Using PBEsol in VASP 6.6.1, the linear thermal expansion coefficient at 300 K and effective electron mass were calculated for 8 crystals of space group Cmcm, and these values make up the table below.

| crystal | linear thermal expansion at 300 K (×10⁻⁶/K) | electron mass (mₑ) |
|---|---|---|
| InI | 40 | 0.19 |
| InBr | 42 | 0.19 |
| InCl | 44 | 0.22 |
| SrCaZnN2 | 12 | 0.35 |
| KAuSe | 37 | 0.36 |
| CdSO4 | 7 | 0.41 |
| ScVO4 | 5 | 1.07 |
| VGaO4 | 6 | 2.89 |

Taking only the 3 crystals that contain oxygen, the mean effective electron mass is 1.46 mₑ, while for the remaining crystals it is 0.26 mₑ. In most cases, the crystals with a larger effective electron mass are the ones whose linear thermal expansion coefficient at 300 K is smaller, so the two properties tend to change in opposite directions. One exception can be seen when comparing InCl with InI. Although InCl has the larger effective electron mass (0.22 mₑ against 0.19 mₑ), its linear thermal expansion coefficient at 300 K of 44 ×10⁻⁶/K is larger than that of InI, which is 40 ×10⁻⁶/K.